The table lists the defect formation energy, outward shift of the neighbours and maximum shift of a host atom of 17 point defects in crystals that contain indium, which I calculated with PET-OMat-S+D3(BJ) in UPET.

<table>
<tr><th>crystal</th><th>crystal structure</th><th>defect</th><th>defect formation energy (eV)</th><th>mean outward shift of neighbours (Å)</th><th>max. shift of a host atom (Å)</th></tr>
<tr><td>Sc5In2N7</td><td>C2/m</td><td>Sc vacancy (site 1 of 3), cell of 27 atoms</td><td>9.5</td><td>0.13</td><td>0.14</td></tr>
<tr><td>Sc4In3N7</td><td>R-3m</td><td>Sc vacancy (site 1 of 2), cell of 41 atoms</td><td>9.2</td><td>0.15</td><td>0.17</td></tr>
<tr><td>AlIn5N6</td><td>P3m1</td><td>In vacancy (site 2 of 5), cell of 35 atoms</td><td>6.3</td><td>0.14</td><td>0.14</td></tr>
<tr><td>GaIn5P6</td><td>P3m1</td><td>In vacancy (site 3 of 5), cell of 35 atoms</td><td>4.1</td><td>-0.27</td><td>0.29</td></tr>
<tr><td>Ga2InAsP2</td><td>Cm</td><td>In vacancy, cell of 35 atoms</td><td>3.6</td><td>-0.32</td><td>0.35</td></tr>
<tr><td>InCuSn2P4</td><td>I-4</td><td>Sn vacancy (site 1 of 2), cell of 31 atoms</td><td>3.6</td><td>-0.36</td><td>0.36</td></tr>
<tr><td>In4Se3S</td><td>P3m1</td><td>In vacancy (site 4 of 4), cell of 31 atoms</td><td>2.6</td><td>0.02</td><td>1.21</td></tr>
<tr><td>Al2In3SbAs4</td><td>R3m</td><td>In vacancy (site 2 of 3), cell of 29 atoms</td><td>2.4</td><td>-0.42</td><td>0.46</td></tr>
<tr><td>In2SeS</td><td>R3m</td><td>Se vacancy, cell of 27 atoms</td><td>2.0</td><td>-0.34</td><td>0.39</td></tr>
<tr><td>Ga2In2TeSe3</td><td>P3m1</td><td>Se vacancy (site 2 of 3), −3% biaxial strain in the (0001) plane, cell of 31 atoms</td><td>1.8</td><td>-0.29</td><td>0.31</td></tr>
<tr><td>AlGaIn2N4</td><td>I-42m</td><td>Ga-on-Al antisite, cell of 32 atoms</td><td>1.8</td><td>0.06</td><td>0.06</td></tr>
<tr><td>GaInN2</td><td>P3m1</td><td>In-on-Ga antisite, cell of 36 atoms</td><td>0.9</td><td>0.16</td><td>0.16</td></tr>
<tr><td>GaInS3</td><td>R32</td><td>Ga-on-In antisite, cell of 30 atoms</td><td>0.1</td><td>-0.10</td><td>0.13</td></tr>
<tr><td>Al3In3Sb4As2</td><td>P3m1</td><td>Al-on-In antisite (site 1 of 3), cell of 48 atoms</td><td>-0.1</td><td>-0.14</td><td>0.18</td></tr>
<tr><td>GaInSeS</td><td>P-6m2</td><td>Ga-on-In antisite, cell of 32 atoms</td><td>-0.2</td><td>-0.15</td><td>0.19</td></tr>
<tr><td>AlGaIn2O6</td><td>P-6m2</td><td>Al-on-In antisite, cell of 40 atoms</td><td>-2.8</td><td>-0.19</td><td>0.19</td></tr>
<tr><td>YSc5In2N8</td><td>R3m</td><td>Sc-on-In antisite (site 2 of 2), cell of 48 atoms</td><td>-4.5</td><td>-0.05</td><td>0.06</td></tr>
</table>

The mean maximum shift of a host atom is 0.53 Å for the 4 crystals that contain selenium and 0.21 Å for the remaining ones. Most crystals with a larger maximum shift of a host atom have a smaller outward shift of the neighbours. Compared with the In vacancy in GaIn5P6, the In vacancy in In4Se3S has a larger maximum shift of a host atom (1.21 Å against 0.29 Å) and still an outward shift of the neighbours that is larger (0.02 Å against -0.27 Å).